The 14 crystals that contain zirconium considered here were each calculated with SevenNet-l3i5, using SevenNet 0.13.0, and their mean nearest-neighbour distance, shear modulus and Poisson's ratio are collected in the table.

| crystal | mean nearest-neighbour distance (Å) | shear modulus (GPa) | Poisson's ratio |
|---|---|---|---|
| ZrWN2 (P-6) | 2.1485 | 45 | 0.420 |
| ZrCr3N4 (R-3m) | 2.1090 | 74 | 0.372 |
| Ca2ZrSnO6 (Pm) | 2.1112 | 43 | 0.333 |
| ZrHfTi2N4O2 (P1) | 1.9698 | 80 | 0.324 |
| Mg4Zr2SiGeN8 (P1) | 1.9421 | 56 | 0.324 |
| ZrHf3TiN5 (Imm2) | 2.2249 | 122 | 0.295 |
| SrCaZr2O6 (Imm2) | 2.1766 | 72 | 0.294 |
| Zr2HfN3 (I4/mmm) | 2.2582 | 123 | 0.287 |
| ZrHfTiN3 (Imm2) | 2.2058 | 127 | 0.283 |
| Ba3SrZr4O12 (Pm) | 2.2527 | 78 | 0.269 |
| ZrHfTi2Si8 (Pm) | 2.5419 | 72 | 0.268 |
| Zr2HfCN2 (I4/mmm) | 2.2935 | 138 | 0.267 |
| Sr3Zr2SnO9 (P4/mmm) | 2.2447 | 86 | 0.259 |
| Ba4ZrTiSn2O12 (I4/mmm) | 2.2304 | 92 | 0.243 |

Of all entries, ZrHfTi2Si8 has the largest mean nearest-neighbour distance and Mg4Zr2SiGeN8 the smallest mean nearest-neighbour distance, at 2.5419 Å and 1.9421 Å respectively. The data suggest an inverse tendency: where the mean nearest-neighbour distance is larger, the Poisson's ratio is usually lower. One departure from the trend concerns ZrWN2 and Mg4Zr2SiGeN8. With 2.1485 Å against 1.9421 Å, ZrWN2 has the larger mean nearest-neighbour distance, but its Poisson's ratio (0.420) is higher than that of Mg4Zr2SiGeN8 (0.324). These calculations do not indicate whether each crystal can be produced. Some of the crystals considered exist only on paper.